## Maximum zone-centre phonon frequency without LO shift, formation energy and density of crystals that contain titanium

This table holds the maximum zone-centre phonon frequency without LO shift, formation energy and density that I calculated for 7 crystals that contain titanium. The calculations were done with MACE-MPA-0 in MACE.

```
crystal,structure,"max. phonon at Γ, no LO shift (cm⁻¹)",formation energy (eV/atom),density (g/cm³)
CaTiRu2O6,R32,595.70,-1.833,5.8
ZrTiTa2O8,Pmm2,630.21,-2.944,8.0
Ba3HfTi2O9,Amm2,766.32,-3.317,6.6
Ti3W4,I4mm,234.23,0.219,12.8
Ti2Sn3O10,P-42_1m,732.62,-2.347,5.7
TiW2Si2C5,R3m,706.40,0.051,7.4
TiAl4Mo,P2/c,309.50,-0.307,4.5
```

Of all the crystals, Ba3HfTi2O9 has the highest maximum zone-centre phonon frequency without LO shift, at 766.32 cm⁻¹, and Ti3W4 has the lowest, at 234.23 cm⁻¹. Crystals with a higher maximum zone-centre phonon frequency without LO shift mostly have a lower formation energy. An exception is TiW2Si2C5: its maximum zone-centre phonon frequency without LO shift (706.40 cm⁻¹) is higher than that of CaTiRu2O6 (595.70 cm⁻¹), yet its formation energy (0.051 eV/atom) is higher than that of CaTiRu2O6 (-1.833 eV/atom). I separated the 4 crystals that contain oxygen from the rest. Their mean maximum zone-centre phonon frequency without LO shift is 681.21 cm⁻¹, that of the rest 416.71 cm⁻¹.